# Crystals of space group P3m1 compared by density and mean nearest-neighbour distance

Using the unnamed code, the density and mean nearest-neighbour distance of 13 crystals of space group P3m1 were calculated with PBE. The results are set out in the table below.

\begin{tabular}{lrr}
\hline
crystal & density (g/cm³) & mean nearest-neighbour distance (Å) \\
\hline
YZr2V & 5.8 & 2.982 \\
AlIn2Sb3 & 5.0 & 2.780 \\
GeSn3 & 5.3 & 2.746 \\
MgHgTeSe & 5.6 & 2.718 \\
GaIn3As4 & 5.3 & 2.607 \\
AlGa2SbAs2 & 4.7 & 2.517 \\
Al6CoNiRu & 4.5 & 2.460 \\
Si4GeSn & 3.6 & 2.425 \\
CoNiRuSi6 & 5.2 & 2.338 \\
LaErO3 & 7.8 & 2.324 \\
Y2GaN3 & 4.9 & 2.118 \\
Ga2InN3 & 6.2 & 1.991 \\
ScAlN2 & 3.3 & 1.969 \\
\hline
\end{tabular}

There is no obvious connection here between density and mean nearest-neighbour distance. No crystal in the table exceeds YZr2V in mean nearest-neighbour distance, which reaches 2.982 Å there, and none falls below ScAlN2, at 1.969 Å.